Here we present change in volume per atom, gap between filled and empty levels and distance to the site's neighbours for 9 point defects in crystals that contain calcium, all calculated with PBE in Quantum ESPRESSO.

```json
[
  {"crystal": "CaF2", "crystal structure": "fluorite", "defect": "Si-doped, cell of 24 atoms", "change in volume (%)": 2.336, "gap between filled and empty levels (eV)": 4.684, "mean distance to neighbours (Å)": 2.469},
  {"crystal": "Na2CaOF2", "crystal structure": "P4/mmm", "defect": "Li-doped, cell of 24 atoms", "change in volume (%)": -2.063, "gap between filled and empty levels (eV)": 2.235, "mean distance to neighbours (Å)": 2.163},
  {"crystal": "BaCaTi2O6", "crystal structure": "Pmm2", "defect": "Pb-doped, cell of 40 atoms", "change in volume (%)": 1.198, "gap between filled and empty levels (eV)": 2.111, "mean distance to neighbours (Å)": 2.495},
  {"crystal": "CaSnO3", "crystal structure": "cubic perovskite", "defect": "Sr-doped, cell of 40 atoms", "change in volume (%)": 0.417, "gap between filled and empty levels (eV)": 1.346, "mean distance to neighbours (Å)": 2.898},
  {"crystal": "K2CaC2O6", "crystal structure": "R-3m", "defect": "Ba-doped, cell of 44 atoms", "change in volume (%)": 1.584, "gap between filled and empty levels (eV)": 0.000, "mean distance to neighbours (Å)": 2.951},
  {"crystal": "CaCdO2", "crystal structure": "P4/mmm", "defect": "Al-doped, +3.6% biaxial strain in the (001) plane, cell of 32 atoms", "change in volume (%)": -1.130, "gap between filled and empty levels (eV)": 0.000, "mean distance to neighbours (Å)": 2.048},
  {"crystal": "CaTi4Cu3O12", "crystal structure": "Im-3", "defect": "12.5% Fe", "change in volume (%)": -1.397, "gap between filled and empty levels (eV)": 0.000, "mean distance to neighbours (Å)": 1.920},
  {"crystal": "Ca3TeC", "crystal structure": "Pm-3m", "defect": "25% As", "change in volume (%)": -2.220, "gap between filled and empty levels (eV)": 0.000, "mean distance to neighbours (Å)": 3.460},
  {"crystal": "CaMn2Sb2", "crystal structure": "P-3m1", "defect": "Bi-doped, cell of 30 atoms", "change in volume (%)": 0.490, "gap between filled and empty levels (eV)": 0.000, "mean distance to neighbours (Å)": 2.799}
]
```

In this set, the distance to the site's neighbours spans 1.920 Å (CaTi4Cu3O12 with 12.5% Fe) to 3.460 Å (Ca3TeC with 25% As). No clear trend links the distance to the site's neighbours to the gap between filled and empty levels within this table. On average, the distance to the site's neighbours is 2.413 Å for the 6 crystals that contain oxygen and 2.909 Å for the others.